Here we compare 15 crystals that contain germanium. We calculate their volume per atom and density with PET-OMat-S, using UPET. We obtain the mean atomic mass from the formula alone, not from the calculations.

| crystal | volume per atom (Å³) | density (g/cm³) | mean atomic mass (u) |
|---|---|---|---|
| Ag3Ge (Cu3Au type) | 17.9 | 9.175 | 99.06 |
| V2GePb (Pmmm) | 17.4 | 9.106 | 95.43 |
| TaMnGe4 (C2/m) | 15.4 | 9.485 | 87.73 |
| Ge3Sn (Pmn2_1) | 26.9 | 5.187 | 84.15 |
| Ta2NbSi3Ge3 (C2) | 15.6 | 8.966 | 84.11 |
| SmCrGe3 (P6_3/mmc) | 18.6 | 7.521 | 84.05 |
| Pd2SiGe (P2_1) | 15.5 | 8.395 | 78.39 |
| PdRuSiGe (P2_1) | 14.2 | 8.985 | 77.05 |
| CsNaGeAs2 (Ima2) | 35.8 | 3.509 | 75.67 |
| SiGe2Sn (Cm) | 25.8 | 4.697 | 73.01 |
| NiPdSiGe (P4mm) | 13.9 | 7.940 | 66.46 |
| Ti5Ge3 (P6_3/mcm) | 16.2 | 5.849 | 57.15 |
| Si3Ge5 (P3m1) | 22.4 | 4.143 | 55.93 |
| Si9Ge7 (Pm) | 21.7 | 3.634 | 47.57 |
| Si3Ge2SnC2 (Amm2) | 16.9 | 4.575 | 46.53 |

The density and the volume per atom mostly move in opposite directions in this table. Ag3Ge and NiPdSiGe break the tendency. The density is higher for Ag3Ge (9.175 g/cm³, against 7.940 g/cm³), while the volume per atom is larger for Ag3Ge (17.9 Å³, against 13.9 Å³). Ag3Ge has the larger volume per atom, yet it is the denser of the two. The reason is that its atoms are heavier on average, 99.06 u against 66.46 u for NiPdSiGe. Density is the mean atomic mass divided by the volume per atom, so the heavier atoms outweigh the extra room. Likewise, V2GePb has a higher density than Pd2SiGe (9.106 g/cm³ against 8.395 g/cm³), and still its volume per atom of 17.4 Å³ is larger than the 15.5 Å³ we compute for Pd2SiGe. We see that V2GePb is denser than Pd2SiGe despite the larger volume per atom. Its atoms weigh 95.43 u on average, while those of Pd2SiGe weigh 78.39 u. Because density is mass per atom divided by volume per atom, the heavier atoms decide the outcome.